# Volume per atom, formation energy and lattice parameter c of crystals of space group P4/mmm that contain fluorine

The table below gives the volume per atom, formation energy and lattice parameter c of 9 crystals of space group P4/mmm that contain fluorine, calculated with LDA in CP2K.

| crystal | volume per atom (Å³) | formation energy (eV/atom) | c (Å) |
|---|---|---|---|
| ZnCd2Br4F2 | 26.250 | −1.37 | 7.985 |
| Na2CdCl2F2 | 22.122 | −1.99 | 8.459 |
| HgGeF6 | 17.742 | −1.90 | 8.613 |
| HgSiF6 | 17.387 | −2.19 | 8.619 |
| Cs2CdCl2F2 | 26.734 | −2.24 | 8.631 |
| K2CdCl2F2 | 23.983 | −2.21 | 8.665 |
| Rb2CdCl2F2 | 25.107 | −2.22 | 8.686 |
| HgPbF6 | 19.695 | −1.72 | 8.739 |
| HgSnF6 | 19.308 | −1.96 | 8.845 |

The lattice parameter c and the formation energy do not appear to be related in any consistent way here. The largest lattice parameter c in the table belongs to HgSnF6 (8.845 Å). The smallest lattice parameter c belongs to ZnCd2Br4F2 (7.985 Å).

Among the crystals that contain cadmium, 5 in all, the mean lattice parameter c comes to 8.485 Å, whereas the other entries give a mean of 8.704 Å. Moving down the group within the series HgSiF6 8.619 Å, HgGeF6 8.613 Å, HgSnF6 8.845 Å, HgPbF6 8.739 Å, the lattice parameter c goes up at some steps and down at others.